Crystals that contain phosphorus: Young's modulus, mean nearest-neighbour distance and density

Below are Young's modulus, mean nearest-neighbour distance and density of 9 crystals that contain phosphorus. All values were calculated with PBEsol+D3 in SIESTA.

```
crystal,Young's modulus (GPa),mean nearest-neighbour distance (Å),density (g/cm³)
BP (zinc blende),360.4,1.9651,3.0
LiZnP (half-Heusler),129.4,2.4425,3.8
MgCdGe2P4 (I-4),85.9,2.3831,3.8
GaP (zinc blende),124.4,2.3585,4.1
AlInSbP (P3m1),74.4,2.4914,4.5
In3AsP2 (C222_1),75.8,2.5609,5.1
AsPTe3 (P2/m),73.5,2.8067,6.2
AgBiPCl (R3m),47.1,2.7139,7.1
Sr2Au2AsP (P-6m2),98.3,2.7700,8.2
```

Young's modulus is highest for BP (360.4 GPa) and lowest for AgBiPCl (47.1 GPa). A higher Young's modulus generally goes with a smaller mean nearest-neighbour distance here, though not in every case. Sr2Au2AsP and AlInSbP go against this: Sr2Au2AsP has the higher Young's modulus (98.3 GPa against 74.4 GPa) but the larger mean nearest-neighbour distance (2.7700 Å against 2.4914 Å).